Calculated distance to the site's neighbours, change in volume per atom and density of states near the Fermi level of point defects in crystals that contain copper

The table collects calculated distance to the site's neighbours, change in volume per atom and density of states near the Fermi level for 21 point defects in crystals that contain copper. The method was PBEsol, and the unnamed program.

\begin{tabular}{lrrrrr}
\hline
crystal & crystal structure & defect & mean distance to neighbours (Å) & change in volume (\%) & DOS within 0.4 eV of the Fermi level (states/eV per atom) \\
\hline
Cu3AsS4 & I-42m & P-doped, cell of 32 atoms & 2.117 & -1.47 & 0.225 \\
CuPd2Sn & Pmmm & 12.5\% Au & 2.834 & 1.43 & 0.465 \\
SrCuO2 & Cmcm & Ba-doped, cell of 32 atoms & 2.692 & 1.86 & 0.172 \\
CuAuSn2 & P312 & 16.7\% Ag & 2.834 & 1.62 & 0.353 \\
Cr4InCuSe8 & F-43m & As-doped, cell of 28 atoms & 2.424 & -0.91 & 0.219 \\
Cu2AgSn & Pmn2\_1 & Ge-doped, cell of 32 atoms & 2.733 & -1.17 & 0.266 \\
AlCu3 & P2\_1/m & 12.5\% Zn & 2.602 & -0.40 & 0.285 \\
Cu3Ag3Sn2 & Pm & Au-doped, cell of 32 atoms & 2.886 & 0.06 & 0.246 \\
Ni3Cu3Sn2 & Pmm2 & Pt-doped, cell of 32 atoms & 2.696 & 0.98 & 0.528 \\
Cu3AuSn4 & P-3m1 & 6.25\% Ge & 2.660 & -1.01 & 0.311 \\
InCu3O2 & R-3m & 8.33\% Pb & 2.474 & 0.32 & 0.189 \\
GaCu6Sn & P-6m2 & Zn-doped, cell of 48 atoms & 2.632 & -0.20 & 0.281 \\
NiCuPd4Sn2 & Pmmm & Zn-doped, cell of 32 atoms & 2.745 & 1.11 & 0.443 \\
Cu3SbS4 & I-42m & 6.25\% N & 1.966 & -3.04 & 0.361 \\
Ti2Cu & I4/mmm & 20\% Ni & 2.726 & -0.99 & 0.736 \\
Nb2Al3Cu & P6\_3/mmc & 8.33\% Pd & 2.503 & 0.31 & 0.369 \\
In2CuO4 & spinel & Co-doped, cell of 28 atoms & 1.924 & -3.59 & 0.544 \\
Ti2Al2NiCu2Ir & P-4m2 & Zn-doped, cell of 32 atoms & 2.590 & 0.48 & 0.547 \\
Cu3AsSe4 & I-42m & P-doped, cell of 32 atoms & 2.241 & -1.27 & 0.395 \\
Cu2GeS3 & Imm2 & As-doped, cell of 30 atoms & 2.330 & 0.97 & 0.216 \\
GaCuTe2 & R3m & 7.14\% P & 2.351 & -2.90 & 0.186 \\
\hline
\end{tabular}

Of all the crystals listed, Ti2Cu with 20% Ni has the highest density of states near the Fermi level (0.736 states/eV per atom) and Ba-doped SrCuO2 the lowest (0.172 states/eV per atom). In this table, distance to the site's neighbours and density of states near the Fermi level show no clear relation to each other. Dividing the table into the 3 crystals that contain nickel and those that do not gives mean density of states near the Fermi level values of 0.506 states/eV per atom and 0.323 states/eV per atom respectively. A similar distance to the site's neighbours does not mean a similar density of states near the Fermi level. For Zn-doped NiCuPd4Sn2 the values are 2.745 Å and 0.443 states/eV per atom, for Ti2Cu with 20% Ni they are 2.726 Å and 0.736 states/eV per atom.